## Calculated formation energy, bulk modulus and Young's modulus for crystals that contain silicon

Here we report the formation energy, bulk modulus and Young's modulus for 8 crystals that contain silicon, all calculated with LDA using the unnamed plane-wave code.

| crystal | structure | formation energy (eV/atom) | bulk modulus (GPa) | Young's modulus (GPa) |
|---|---|---|---|---|
| Si2Ge3C | I-4m2 | 0.3902 | 103 | 165 |
| Si2Ge3C | Imm2 | 0.1908 | 104 | 179 |
| MgSiN2 | R3m | -1.1319 | 168 | 221 |
| WSiGe | Cmmm | -0.2108 | 219 | 423 |
| SiGe | zinc blende | 0.0123 | 85 | 145 |
| TiTaSi2 | Cmmm | -0.4543 | 170 | 198 |
| TiCoNiSi6 | I4mm | -0.4971 | 164 | 212 |
| RuSi | CsCl type | -0.7034 | 290 | 321 |

The formation energy ranges from -1.1319 eV/atom for MgSiN2 to 0.3902 eV/atom for Si2Ge3C (I-4m2). The Young's modulus and the formation energy tend to move in opposite directions: a higher Young's modulus usually comes with a lower formation energy. The tendency does not hold for WSiGe and MgSiN2. Although WSiGe has a higher Young's modulus (423 GPa, against 221 GPa for MgSiN2), its formation energy of -0.2108 eV/atom is higher than the -1.1319 eV/atom of MgSiN2. The mean formation energy is 0.0956 eV/atom among the 4 crystals that contain germanium and -0.6967 eV/atom among the others.